Listed here are the gap between filled and empty levels, distance to the site's neighbours and maximum atomic spin moment of 8 point defects in crystals that contain oxygen. All values were obtained from r2SCAN+rVV10 calculations run in VASP 6.6.1.

| crystal | crystal structure | defect | gap between filled and empty levels (eV) | mean distance to neighbours (Å) | max. spin moment of an atom (μB) |
|---|---|---|---|---|---|
| Ba2TaAlO6 | P4/mmm | Pb-doped, cell of 40 atoms | 0.2 | 2.284 | 0.249 |
| ZrO2 | P4_2/nmc | Y-doped, cell of 24 atoms | 0.0 | 2.280 | 0.071 |
| Al3GaO6 | R3 | Pb-doped, cell of 40 atoms | 0.4 | 2.242 | 0.248 |
| MoO3 | Pnma | 25% Gd | 1.1 | 2.215 | 6.749 |
| PbO | P4/nmm | In-doped, cell of 32 atoms | 0.9 | 2.188 | 0.258 |
| HfSnO4 | I4_1md | 12.5% N | 1.3 | 2.138 | 0.580 |
| CaSb2O6 | P-31m | 16.7% N | 1.8 | 2.073 | 0.617 |
| PbC2O4 | P-1 | N-doped, cell of 28 atoms | 1.1 | 1.301 | 0.302 |

Where a crystal has a larger distance to the site's neighbours than another, its gap between filled and empty levels is in most cases smaller. An exception is found for HfSnO4 with 12.5% N and N-doped PbC2O4: HfSnO4 with 12.5% N has the larger distance to the site's neighbours of the two (2.138 Å against 1.301 Å), yet its gap between filled and empty levels is larger (1.3 eV against 1.1 eV). Of all entries, Pb-doped Ba2TaAlO6 has the largest distance to the site's neighbours, at 2.284 Å, while N-doped PbC2O4 has the smallest distance to the site's neighbours, at 1.301 Å.